This table collects calculated density of states near the Fermi level and Fermi velocity for 15 crystals of two elements. The method throughout is PBE, and the program is GPAW. Before these calculations, the structures had been relaxed with another method, PBEsol. Unlike the other columns, the mean atomic mass was not calculated but simply taken from the formula.

| crystal | structure | DOS within 0.2 eV of the Fermi level (states/eV per atom) | mean Fermi velocity (×10⁵ m/s) | mean atomic mass (u) |
|---|---|---|---|---|
| NiSi2 | P4/mmm | 0.361 | 6.491 | 38.3 |
| ZrN | rock salt | 0.326 | 10.351 | 52.6 |
| LaC2 | I4/mmm | 0.334 | 7.352 | 54.3 |
| Sr2N | R-3m | 0.326 | 4.593 | 63.1 |
| NiMo | P4/mmm | 1.056 | 3.932 | 77.3 |
| AlRu3 | Immm | 0.911 | 3.223 | 82.5 |
| ZnAg | CsCl type | 0.241 | 14.756 | 86.6 |
| Mn3Pt | Cu3Au type | 1.125 | 3.638 | 90.0 |
| NiSb | NiAs type | 0.512 | 6.649 | 90.2 |
| NbMo | R-3m | 0.897 | 5.846 | 94.4 |
| RhTe2 | CdI2 type | 0.538 | 6.375 | 119.4 |
| CuW | CsCl type | 1.064 | 4.014 | 123.7 |
| Pb3C | P-4m2 | 0.512 | 6.609 | 158.4 |
| MnPt3 | Cu3Au type | 0.825 | 4.021 | 160.0 |
| ZnPt3 | Cu3Au type | 0.857 | 4.461 | 162.7 |

As a rule, crystals with a higher density of states near the Fermi level have a lower Fermi velocity, though the tendency is not strict. Compare NiSb with Sr2N: the density of states near the Fermi level of NiSb is higher (0.512 states/eV per atom against 0.326 states/eV per atom), while its Fermi velocity is higher (6.649 ×10⁵ m/s against 4.593 ×10⁵ m/s). This runs against the tendency.

Another case that does not follow the tendency involves NbMo and MnPt3. With 0.897 states/eV per atom, the density of states near the Fermi level of NbMo is higher than the 0.825 states/eV per atom of MnPt3, while the Fermi velocity of NbMo is higher, 5.846 ×10⁵ m/s against 4.021 ×10⁵ m/s. The Fermi velocity ranges from 3.223 ×10⁵ m/s for AlRu3 to 14.756 ×10⁵ m/s for ZnAg. For the 3 crystals that contain platinum, the mean Fermi velocity comes to 4.040 ×10⁵ m/s. The remaining crystals give a mean of 6.683 ×10⁵ m/s.